**Calculated density and volume per atom of crystals of space group P1**

Listed below are the density and volume per atom of 8 crystals of space group P1. The numbers come from calculations with PBE as the method and VASP as the code. No calculation enters the mean atomic mass, which follows from the composition given by each formula.

\begin{tabular}{lrrr}
\hline
crystal & density (g/cm³) & mean atomic mass (u) & volume per atom (Å³) \\
\hline
Al2Ga2TlB5Sb10 & 5.70 & 83.5 & 24.3 \\
AlInTl2B4Sb4P4 & 5.36 & 75.3 & 23.3 \\
CdSb2O4 & 5.88 & 60.0 & 16.9 \\
ZnBe2Se3 & 4.57 & 53.4 & 19.4 \\
Be3TeSe2 & 4.51 & 52.1 & 19.2 \\
Ca4B3 & 2.03 & 27.5 & 22.5 \\
Na3SF & 2.22 & 24.0 & 17.9 \\
Mg8O7 & 3.28 & 20.4 & 10.3 \\
\hline
\end{tabular}

In most pairs of crystals, the one with the larger volume per atom also has the higher mean atomic mass. Compare Ca4B3 with CdSb2O4: although Ca4B3 has the larger volume per atom, 22.5 Å³ as opposed to 16.9 Å³, its mean atomic mass (27.5 u) is lower than that of CdSb2O4 (60.0 u). In the volume per atom column, the top value is found for Al2Ga2TlB5Sb10 and the bottom value for Mg8O7, 24.3 Å³ and 10.3 Å³ respectively.